### Density, Drude plasma energy, phonon-limited resistivity at 300 K and electron–phonon coupling constant of crystals that contain sodium

This table reports calculated density, Drude plasma energy, phonon-limited resistivity at 300 K and electron–phonon coupling constant for 6 crystals that contain sodium. The calculations were made with PBEsol in the unnamed code.

```
crystal,structure,density (g/cm³),Drude plasma energy (eV),resistivity from phonons at 300 K (μΩ cm),electron–phonon coupling λ
NaSr,CsCl type,2.1,4.42,7,0.1
Na2PdH2,I4/mmm,3.7,2.51,18,0.1
NaIn2,cubic Laves,5.2,6.51,27,1.1
NaAg2,cubic Laves,6.6,6.04,5,0.2
NaAu2,cubic Laves,11.7,5.63,9,0.2
NaAu2,P6/mmm,12.4,7.30,4,0.2
```

Where one crystal has a higher Drude plasma energy than another, its density is in most cases higher too. NaIn2 does not fit this tendency: its Drude plasma energy is higher than that of NaAu2 (cubic Laves) (6.51 eV against 5.63 eV), yet its density is lower (5.2 g/cm³ against 11.7 g/cm³). The density ranges from 2.1 g/cm³ for NaSr to 12.4 g/cm³ for NaAu2 (P6/mmm).